The table lists the calculated band gaps of 9 crystals that contain aluminium, obtained with DD-r2SCANH in the unnamed code. Prior to these calculations, the structures were relaxed with r2SCAN. Unlike the other columns, the mean atomic mass follows directly from the formula.

| crystal | mean atomic mass (u) | band gap (eV) |
|---|---|---|
| Al2Ga3P5 (R3m) | 42 | 2.4 |
| AlGa4P5 (R3m) | 46 | 2.4 |
| Al2In3P5 (R3m) | 55 | 2.1 |
| Al2Ga3As5 (R3m) | 64 | 1.8 |
| AlGa4As5 (R3m) | 68 | 1.6 |
| Al2In3N5 (R3m) | 47 | 1.5 |
| AlGa2InAs4 (Amm2) | 73 | 1.3 |
| Al2In3As5 (R3m) | 77 | 1.1 |
| Al2In3Sb5 (R3m) | 101 | 0.9 |

Crystals with a larger band gap tend to have a lower mean atomic mass. Against this tendency, Al2Ga3As5 has a larger band gap than Al2In3N5 (1.8 eV and 1.5 eV) and still a higher mean atomic mass (64 u and 47 u). The mean band gap is 2.3 eV for the 3 crystals that contain phosphorus and 1.4 eV for the others.